## Computed transverse speed of sound and bulk modulus, crystals of space group P4/mmm

This table collects transverse speed of sound and bulk modulus for 20 crystals of space group P4/mmm, all obtained from PBE calculations in GPAW 26.7.0.

```json
[
  {"crystal": "VMoC2", "transverse speed of sound (km/s)": 5.176, "bulk modulus (GPa)": 319},
  {"crystal": "HfNbC2", "transverse speed of sound (km/s)": 4.428, "bulk modulus (GPa)": 271},
  {"crystal": "TaCo2Ru", "transverse speed of sound (km/s)": 3.181, "bulk modulus (GPa)": 256},
  {"crystal": "ZrVC2", "transverse speed of sound (km/s)": 5.270, "bulk modulus (GPa)": 243},
  {"crystal": "ZrCrN2", "transverse speed of sound (km/s)": 4.764, "bulk modulus (GPa)": 228},
  {"crystal": "TiTaW2", "transverse speed of sound (km/s)": 2.100, "bulk modulus (GPa)": 218},
  {"crystal": "ZrAlC2", "transverse speed of sound (km/s)": 4.497, "bulk modulus (GPa)": 189},
  {"crystal": "Hf2SiC", "transverse speed of sound (km/s)": 3.059, "bulk modulus (GPa)": 161},
  {"crystal": "MgZnO2", "transverse speed of sound (km/s)": 4.181, "bulk modulus (GPa)": 160},
  {"crystal": "Ga2Co", "transverse speed of sound (km/s)": 2.727, "bulk modulus (GPa)": 116},
  {"crystal": "HfAl", "transverse speed of sound (km/s)": 2.631, "bulk modulus (GPa)": 111},
  {"crystal": "CaMgHf2P4", "transverse speed of sound (km/s)": 3.216, "bulk modulus (GPa)": 99},
  {"crystal": "YPbPTe", "transverse speed of sound (km/s)": 2.294, "bulk modulus (GPa)": 59},
  {"crystal": "GePbSe2", "transverse speed of sound (km/s)": 2.174, "bulk modulus (GPa)": 52},
  {"crystal": "MgSnSe2", "transverse speed of sound (km/s)": 2.438, "bulk modulus (GPa)": 52},
  {"crystal": "Ca2SeS", "transverse speed of sound (km/s)": 3.336, "bulk modulus (GPa)": 52},
  {"crystal": "CuAgCl2", "transverse speed of sound (km/s)": 1.088, "bulk modulus (GPa)": 48},
  {"crystal": "Sr2AsH", "transverse speed of sound (km/s)": 2.531, "bulk modulus (GPa)": 36},
  {"crystal": "BaSrCl4", "transverse speed of sound (km/s)": 1.931, "bulk modulus (GPa)": 32},
  {"crystal": "Na2ClF", "transverse speed of sound (km/s)": 2.879, "bulk modulus (GPa)": 30}
]
```

Of all entries, VMoC2 has the highest bulk modulus (319 GPa). The lowest belongs to Na2ClF (30 GPa). Crystals with a higher transverse speed of sound mostly have a higher bulk modulus as well. Compare Ca2SeS and TiTaW2. The transverse speed of sound is 3.336 km/s for Ca2SeS and 2.100 km/s for TiTaW2, and the bulk modulus is 52 GPa for Ca2SeS and 218 GPa for TiTaW2. The crystal with the higher transverse speed of sound thus has the lower bulk modulus, against the tendency. Na2ClF also runs against the tendency. Its transverse speed of sound is higher than that of YPbPTe (2.879 km/s against 2.294 km/s), yet its bulk modulus is lower than that of YPbPTe (30 GPa against 59 GPa). Mean bulk modulus: 237 GPa for the 5 crystals that contain carbon, 103 GPa for the rest. The transverse speed of sound of TaCo2Ru, 3.181 km/s, is close to that of CaMgHf2P4, 3.216 km/s. Their bulk moduli differ clearly: 256 GPa against 99 GPa.